## Table of volume per atom and density of states near the Fermi level for crystals that contain aluminium

This table covers 9 crystals that contain aluminium. For each crystal it gives volume per atom and density of states near the Fermi level. The values come from PBE calculations run in SIESTA 5.4.2.

| crystal | structure | volume per atom (Å³) | DOS within 0.2 eV of the Fermi level (states/eV per atom) |
|---|---|---|---|
| AlCu | NiAs type | 15.8 | 0.446 |
| HfAlWC | P-6m2 | 14.9 | 0.543 |
| Al3NiCu | P3m1 | 14.4 | 0.201 |
| Al3Ni | Cmmm | 14.3 | 0.415 |
| Al2CuPt | P4/mmm | 14.2 | 0.253 |
| Al2CoPt2 | Imm2 | 14.1 | 0.671 |
| AlCu2Pt | R-3m | 13.4 | 0.286 |
| Al2CoRu | I4/mmm | 12.7 | 0.541 |
| Al2CoCu | I4/mmm | 12.4 | 0.500 |

Knowing the density of states near the Fermi level of a crystal in this table says little about its volume per atom. The largest volume per atom in the table is that of AlCu, 15.8 Å³. The smallest is that of Al2CoCu, 12.4 Å³. The 3 crystals that contain cobalt have a mean volume per atom of 13.1 Å³. The other crystals have a mean volume per atom of 14.5 Å³.

Calculations with PBE usually overestimate volumes slightly. The corresponding densities are slightly lower than measured.